Volume per atom and formation energy for crystals of space group R-3m

The table below lists the volume per atom and formation energy of 9 crystals of space group R-3m. All values were calculated with PBE in the unnamed plane-wave code.

| crystal | volume per atom (Å³) | formation energy (eV/atom) |
|---|---|---|
| Li2Pt3SN8 | 11.12 | 0.701 |
| Hg2AsBr | 26.64 | −0.059 |
| Nb4WSi5 | 16.81 | −0.074 |
| GaPd3Pb2 | 19.48 | −0.296 |
| FeNiSi4 | 13.08 | −0.366 |
| MgNi4S8 | 18.17 | −0.386 |
| GeSnO2 | 15.07 | −0.699 |
| ScInN2 | 12.25 | −0.744 |
| LaTaP2F2 | 19.27 | −1.411 |

The formation energy does not follow the volume per atom in any clear way for these crystals. For GaPd3Pb2, the volume per atom is 19.48 Å³ and the formation energy is −0.296 eV/atom. For LaTaP2F2, the volume per atom is close at 19.27 Å³, but the formation energy is clearly different at −1.411 eV/atom. Of all the crystals in the table, Li2Pt3SN8 has the highest formation energy, 0.701 eV/atom, and LaTaP2F2 has the lowest, −1.411 eV/atom.